# Computed static permittivity, electronic permittivity, density and band gap for a set of crystals that contain sulfur

The table contains 6 crystals that contain sulfur. For each crystal it shows the static permittivity, electronic permittivity, density and band gap, calculated with PBE in VASP.

| crystal | static relative permittivity | electronic relative permittivity | density (g/cm³) | band gap (eV) |
|---|---|---|---|---|
| TiSiSN2 (Cm) | 15.77 | 7.419 | 3.1 | 1.31 |
| Zn3CdSeS3 (Cm) | 9.83 | 6.245 | 4.5 | 1.44 |
| LaCuSO (P4/nmm) | 24.95 | 7.376 | 6.1 | 1.69 |
| Mg2Zn2SeS3 (P3m1) | 8.33 | 5.171 | 3.3 | 1.76 |
| La4S5O (Cm) | 20.21 | 6.243 | 4.7 | 2.16 |
| Mg2SeS (R3m) | 7.04 | 4.349 | 2.7 | 2.64 |

In general, the density is higher where the static permittivity is higher, although there are exceptions. TiSiSN2 and Zn3CdSeS3 do not follow this tendency. TiSiSN2 has the higher static permittivity (15.77 against 9.83), but its density is lower (3.1 g/cm³ against 4.5 g/cm³).

The mean density is 3.5 g/cm³ for the 3 crystals that contain selenium and 4.6 g/cm³ for the crystals that do not. LaCuSO has the highest density, 6.1 g/cm³. Mg2SeS has the lowest, 2.7 g/cm³.

PBE usually gives band gaps that are smaller than measured ones.